Here you find calculated maximum atomic spin moment and distance to the site's neighbours for 10 cadmium-doped crystals that contain oxygen. The method is PBEsol, and the program is the unnamed code.

```
crystal    crystal structure                      defect  max. spin moment of an atom (μB)  mean distance to neighbours (Å)
LaFeBi2O6                 R3  Cd-doped, cell of 30 atoms                              3.71                           2.4385
ScVO4                 I4_1/a  Cd-doped, cell of 24 atoms                              0.60                           2.3093
ScGaIn2O6                 R3  Cd-doped, cell of 40 atoms                              0.11                           2.2164
ZnAlInO4                Imma  Cd-doped, cell of 28 atoms                              0.13                           2.1911
Ta2O5                   C2/c  Cd-doped, cell of 28 atoms                              0.89                           2.1730
MgAl2O4                 Cmcm  Cd-doped, cell of 70 atoms                              0.24                           2.1533
YAlO3                   Pnma  Cd-doped, cell of 40 atoms                              0.15                           2.1381
SrAl4O7                 C2/c  Cd-doped, cell of 48 atoms                              0.19                           2.1270
AlGaO3                    Cm  Cd-doped, cell of 30 atoms                              0.19                           2.0664
SiO2                  P3_221  Cd-doped, cell of 54 atoms                              0.30                           2.0431
```

Cd-doped LaFeBi2O6 has the largest maximum atomic spin moment in the table, with 3.71 μB. Cd-doped ScGaIn2O6 has the smallest maximum atomic spin moment, with 0.11 μB. The distance to the site's neighbours does not tell you much about the maximum atomic spin moment here. We see no clear trend. Take the 5 crystals that contain aluminium. On average, their maximum atomic spin moment is 0.18 μB. The other crystals average 1.12 μB.